**Results for crystals that contain vanadium: formation energy and density of states near the Fermi level**

The values of formation energy and density of states near the Fermi level shown here for 10 crystals that contain vanadium were obtained from calculations with PBEsol, run in VASP.

| crystal | structure | formation energy (eV/atom) | DOS within 0.2 eV of the Fermi level (states/eV per atom) |
|---|---|---|---|
| LaVMo2 | P2/m | 0.46 | 1.09 |
| VMo2N3 | P-6 | -0.71 | 0.83 |
| HfNb2V2N5 | I4mm | -1.33 | 0.59 |
| V3Pt2Re3 | P-6m2 | -0.24 | 1.18 |
| Ta2V3CN4 | Amm2 | -1.08 | 0.40 |
| Zr2NbVSi4 | Pmm2 | -0.45 | 0.65 |
| HfVB2 | Pmc2_1 | -0.78 | 0.38 |
| VRu3 | P6_3/mmc | -0.11 | 1.36 |
| ZrV2Co2 | I4/mmm | 0.04 | 0.83 |
| V3Pd | Pm-3n | -0.16 | 1.61 |

As a rule, though not without exceptions, the formation energy is higher for crystals whose density of states near the Fermi level is higher. The comparison of V3Pd with LaVMo2 runs against the tendency: the density of states near the Fermi level of V3Pd is higher (1.61 states/eV per atom against 1.09 states/eV per atom), whereas its formation energy is lower (-0.16 eV/atom against 0.46 eV/atom). Of all the entries, V3Pd reaches the highest density of states near the Fermi level and HfVB2 the lowest, with 1.61 states/eV per atom and 0.38 states/eV per atom respectively.